Listed below are 9 crystals of space group I4/mmm that contain molybdenum with their basal-plane Drude plasma energy and lattice parameter a, as obtained from r2SCAN calculations in the unnamed code.

```
crystal,basal-plane Drude plasma energy (eV),a (Å)
WMo2,7.95,3.1568
Ti2MoCN2,7.65,3.0213
NbMo2,7.52,3.1908
VMo2,7.21,3.0915
TaMo2,7.19,3.1892
Pt3Mo,5.97,3.8801
TiAl2Mo,4.44,3.8649
Pt2Mo,2.80,3.3534
Pd2Mo,2.68,3.2992
```

The table shows a tendency for the lattice parameter a to be smaller in crystals whose basal-plane Drude plasma energy is higher. Against the trend, Pt3Mo, although its basal-plane Drude plasma energy (5.97 eV) is higher than that of Pd2Mo (2.68 eV), has a lattice parameter a of 3.8801 Å, which is larger than the 3.2992 Å of Pd2Mo. For VMo2 7.21 eV, NbMo2 7.52 eV, TaMo2 7.19 eV, the basal-plane Drude plasma energy is not monotonic in the position of the varied element within its group. The basal-plane Drude plasma energy is highest for WMo2 (7.95 eV) and lowest for Pd2Mo (2.68 eV).